This table holds calculated bulk modulus, elastic constant C13, Young's modulus and lattice parameter a for 8 crystals of space group P31m that contain sulfur. The calculations were done in UPET at the PET-OMat-S level.

```
crystal        bulk modulus (GPa)  C13 (GPa)  Young's modulus (GPa)  a (Å)
Mg3Zn3TeSe3S2               50.33       31.6                  53.02   7.16
Zn6Te3SeS2                  51.47       28.4                  58.93   7.19
ZnCd5SeS5                   53.06       36.3                  50.13   7.22
Zn3Cd3TeSe3S2               49.50       31.0                  52.24   7.27
MgCd5SeS5                   51.86       36.2                  46.62   7.29
Zn3Hg3TeSe3S2               48.08       29.1                  51.67   7.30
Cd5HgSeS5                   50.66       35.1                  44.50   7.35
Hg3SeS2                     45.49       31.1                  40.79   7.46
```

The largest lattice parameter a in the table belongs to Hg3SeS2, at 7.46 Å. The smallest belongs to Mg3Zn3TeSe3S2, at 7.16 Å. There is a tendency for the Young's modulus to be lower when the lattice parameter a is larger. The tendency does not hold for Zn6Te3SeS2 and Mg3Zn3TeSe3S2. With 7.19 Å against 7.16 Å, Zn6Te3SeS2 has the larger lattice parameter a, but with 58.93 GPa against 53.02 GPa, its Young's modulus is higher. Averaged over the 3 crystals that contain mercury, the lattice parameter a is 7.37 Å. The remaining crystals give a mean of 7.23 Å.